**A computational survey of minimum direct gap, electron affinity and ionisation energy in films with (100) faces**

For 7 films with (100) faces, the minimum direct gap, electron affinity and ionisation energy were determined by calculation. The method was LDA and the code was CP2K. Structural relaxation was carried out beforehand at the r2SCAN level.

| crystal | crystal structure | film | minimum direct gap (eV) | electron affinity (eV) | ionisation energy (eV) |
|---|---|---|---|---|---|
| Al2O3(100) | C2/m | 17.2 Å | 4.60 | 2.70 | 7.073 |
| TiGeO4(100) | P-42_1m | 6.8 Å | 2.21 | 6.04 | 8.206 |
| Zn2CdSeS2(100) | I-4m2 | 4.0 Å | 2.20 | 3.72 | 5.919 |
| AlInP2(100) | P-4m2 | 14.0 Å | 1.39 | 4.53 | 5.437 |
| YSc2InN4(100) | I4/mmm | 9.3 Å | 0.92 | 3.17 | 4.086 |
| Sc2GeTe4(100) | I-4m2 | 8.8 Å | 0.63 | 4.52 | 5.095 |
| YSc4N5(100) | I4/m | 14.4 Å | 0.59 | 3.64 | 3.831 |

A higher ionisation energy is, for the most part, accompanied by a larger minimum direct gap. TiGeO4(100) and Al2O3(100) run counter to this tendency. The ionisation energy of TiGeO4(100) (8.206 eV) exceeds that of Al2O3(100) (7.073 eV), whereas the minimum direct gap of TiGeO4(100) (2.21 eV) is smaller than that of Al2O3(100) (4.60 eV). Averaged over the 3 crystals that contain scandium, the minimum direct gap is 0.71 eV. For the other crystals the mean is 2.60 eV. Al2O3(100) shows the largest minimum direct gap of the set (4.60 eV). At the other end lies YSc4N5(100), with 0.59 eV.